# Electron affinity, ionisation energy and band gap of sheets that contain selenium: calculated values

This table contains 7 sheets that contain selenium. Their electron affinity, ionisation energy and band gap were computed in VASP 6.6.1 with HSE06. The structures used here had been relaxed beforehand with rev-vdW-DF2.

| crystal | form | electron affinity (eV) | ionisation energy (eV) | band gap (eV) |
|---|---|---|---|---|
| CdPSe3 | 2 layers | 4.050 | 6.3 | 2.24 |
| Mo2SeS3 | 2 layers | 4.279 | 6.1 | 1.86 |
| Ti2Tl2AsPSe10 | 2 layers | 4.509 | 6.1 | 1.59 |
| Sc2Ge2Se5 | 2 layers | 4.729 | 6.0 | 1.27 |
| WSe2 | turned 180°, Se over a hollow | 3.448 | 5.5 | 2.03 |
| Ge2BiSbSe5 | turned 180°, Se over Sb | 4.648 | 5.3 | 0.69 |
| SnSe | 3 layers | 3.442 | 4.7 | 1.24 |

The largest band gap in the table is found for CdPSe3 (2.24 eV), the smallest for Ge2BiSbSe5 (0.69 eV). A tendency is seen for the band gap to rise with the ionisation energy: a higher ionisation energy mostly goes with a larger band gap. Against the trend, a higher ionisation energy is found for Ti2Tl2AsPSe10 than for WSe2 (6.1 eV and 5.5 eV), whereas the band gap of Ti2Tl2AsPSe10 is smaller: 1.59 eV, compared with 2.03 eV.